# Calculated density and volume per atom for crystals that contain tin

I ran PBE calculations in the unnamed plane-wave code on 6 crystals that contain tin, and the table below collects their density and volume per atom. Unlike the other columns, the mean atomic mass follows from the formula alone.

```
crystal   structure  density (g/cm³)  volume per atom (Å³)  mean atomic mass (u)
SnO2           Cmm2              6.6                 12.58                  50.2
GeSn2N2       P-3m1              6.3                 17.82                  67.6
Hf2SnSe6        R-3              5.8                 30.21                 105.5
Ge3SnSe4       Pmmm              5.7                 23.86                  81.6
Ge5Sn         F-43m              4.0                 33.50                  80.3
Si2Sn         P-3m1              3.9                 24.86                  58.3
```

I see a tendency for a larger volume per atom to go with a lower density. It is not without exceptions. Compare Hf2SnSe6 with Ge3SnSe4: Hf2SnSe6 has the larger volume per atom (30.21 Å³ versus 23.86 Å³), but a density (5.8 g/cm³) that is higher than that of Ge3SnSe4 (5.7 g/cm³). I compute density as mean atomic mass over volume per atom, in u per Å³, and convert to g/cm³ with a factor of 1.6605. For density, the range runs from 3.9 g/cm³ for Si2Sn up to 6.6 g/cm³ for SnO2.